### Computed formation energy and band gap for a set of crystals that contain fluorine

We compute the formation energy and band gap of 14 crystals that contain fluorine with PBEsol, using ABINIT 10.8.3, and collect the results in the table below. Unlike the other columns, the mean atomic mass is not a calculated result. It follows from the formula alone.

| crystal | mean atomic mass (u) | formation energy (eV/atom) | band gap (eV) |
|---|---|---|---|
| Li2AgF6 (Cmmm) | 26.2 | -1.720 | 0.0 |
| LiIn2CuF8 (C2/m) | 37.7 | -2.263 | 0.0 |
| MgHgF3 (cubic perovskite) | 56.4 | -2.376 | 0.0 |
| LiTaF3 (R-3) | 49.0 | -2.431 | 0.4 |
| Rb2AlAuF6 (Fm-3m) | 50.9 | -2.576 | 1.2 |
| LiVF3 (R-3) | 23.0 | -2.618 | 2.0 |
| Cs2HgF4 (I4/mmm) | 77.5 | -2.252 | 2.0 |
| NaInGeF6 (F-43m) | 36.0 | -2.397 | 4.0 |
| LiNbF6 (R-3) | 26.7 | -3.155 | 5.5 |
| LiMgF3 (cubic perovskite) | 17.6 | -3.089 | 5.9 |
| KNaGeF6 (F-43m) | 27.6 | -2.719 | 6.0 |
| CsSrF3 (cubic perovskite) | 55.5 | -3.424 | 6.3 |
| LiLuF4 (I4_1/a) | 43.0 | -3.769 | 7.3 |
| LiF (rock salt) | 13.0 | -2.955 | 9.0 |

The band gap separates MgHgF3 (0.0 eV) from NaInGeF6 (4.0 eV), even though their formation energy nearly matches (-2.376 eV/atom and -2.397 eV/atom). The formation energy and the band gap run in opposite directions: where the formation energy is higher, the band gap is usually smaller. One exception is Cs2HgF4: its formation energy is higher than that of LiTaF3 (-2.252 eV/atom against -2.431 eV/atom), yet its band gap is larger (2.0 eV against 0.4 eV). We find a further counterexample in NaInGeF6 and Rb2AlAuF6. With -2.397 eV/atom, NaInGeF6 has the higher formation energy, while Rb2AlAuF6 reaches -2.576 eV/atom. The band gap of NaInGeF6, however, is larger, at 4.0 eV compared with 1.2 eV for Rb2AlAuF6.